# Calculated band gap and effective hole mass for crystals that contain sulfur

Recorded below are the band gap and effective hole mass of 7 crystals that contain sulfur. Every value was calculated with rev-vdW-DF2 using VASP 6.6.1. Structural relaxation preceded these calculations and was done with PBE.

| crystal | structure | band gap (eV) | hole mass (mₑ) |
|---|---|---|---|
| CsLi3S2 | P-3m1 | 2.54 | 2.73 |
| CsLi2AuS2 | C2/m | 2.48 | 1.58 |
| CsAu3S2 | P-3m1 | 2.28 | 0.69 |
| CsLiAu2S2 | C2/m | 1.99 | 1.06 |
| CaMgCdS3 | P-62m | 1.52 | 0.70 |
| Zr3HfS8 | I-42m | 0.95 | 0.48 |
| MgZnPbS3 | Imm2 | 0.66 | 0.33 |

The largest band gap belongs to CsLi3S2 (2.54 eV) and the smallest to MgZnPbS3 (0.66 eV). The effective hole mass and the band gap broadly go together: crystals whose effective hole mass is larger mostly have a larger band gap. A departure from this is found for CsLiAu2S2 and CsAu3S2. Although the effective hole mass of CsLiAu2S2 is larger (1.06 mₑ versus 0.69 mₑ), its band gap is smaller (1.99 eV versus 2.28 eV). For CsAu3S2 and CaMgCdS3 the effective hole mass is nearly equal (0.69 mₑ, 0.70 mₑ), while the band gap differs markedly (2.28 eV, 1.52 eV).